**Table of volume per atom and longitudinal speed of sound for crystals of three elements**

This update covers 11 crystals of three elements, with the volume per atom and longitudinal speed of sound of each calculated with PET-OMAD-S in UPET 0.3.1.

```
crystal	structure	volume per atom (Å³)	longitudinal speed of sound (km/s)
Mg4SnN4	P-43m	13.12	7.5
Ta5NbN6	P-6	11.26	6.3
LiGaC	P6_3/mmc	12.27	6.0
Ge3Sn3N8	R3	13.08	5.6
VPt2Si3	Pmc2_1	14.08	5.5
Al8Cu3Ir	C222	14.76	5.2
Al2CuAg	P-6m2	14.75	4.8
MgGeAs2	I-42d	24.64	4.6
Sr3BiN	Pm-3m	27.63	4.3
InBiS3	R3c	24.41	3.8
CsKS2	P-62m	34.17	3.2
```

As a rough rule here, the higher the longitudinal speed of sound, the smaller the volume per atom. Compare Mg4SnN4 with LiGaC. The longitudinal speed of sound is higher for Mg4SnN4 (7.5 km/s against 6.0 km/s), but the volume per atom of Mg4SnN4 is larger (13.12 Å³ against 12.27 Å³). Of the crystals in the table, CsKS2 has the largest volume per atom, at 34.17 Å³, and Ta5NbN6 the smallest, at 11.26 Å³.